For 8 films that contain aluminium, we calculated the ionisation energy, minimum direct gap and electron affinity with r2SCAN+D3(BJ), using GPAW 26.7.0, and the results are collected in the table below. The crystal structures used here had been relaxed beforehand with a different method, r2SCAN.

| crystal | crystal structure | film | ionisation energy (eV) | minimum direct gap (eV) | electron affinity (eV) |
|---|---|---|---|---|---|
| Al3As2P(100) | I-4m2 | 10.0 Å | 5.68 | 1.46 | 4.488 |
| AlIn2As3(100) | I-4m2 | 10.5 Å | 5.20 | 1.26 | 4.108 |
| AlGaPN(11-20) | P3m1 | 8.7 Å | 5.19 | 1.10 | 4.093 |
| AlGa2As2P(010) | Imm2 | 7.9 Å | 5.48 | 1.80 | 4.061 |
| AlGaInP3(010) | Cm | 7.9 Å | 5.73 | 1.90 | 4.016 |
| AlGa2SbAs2(100) | I-4m2 | 8.2 Å | 5.02 | 1.14 | 3.970 |
| AlGa4As5(010) | Cm | 8.1 Å | 5.34 | 1.63 | 3.967 |
| AlP(10-10) | wurtzite | 10.0 Å | 5.93 | 2.35 | 3.736 |

Crystals with a higher ionisation energy tend to have a larger minimum direct gap as well. Compare Al3As2P(100) with AlGa2As2P(010). The ionisation energy is higher for Al3As2P(100) (5.68 eV against 5.48 eV), but the minimum direct gap of Al3As2P(100) is smaller (1.46 eV against 1.80 eV).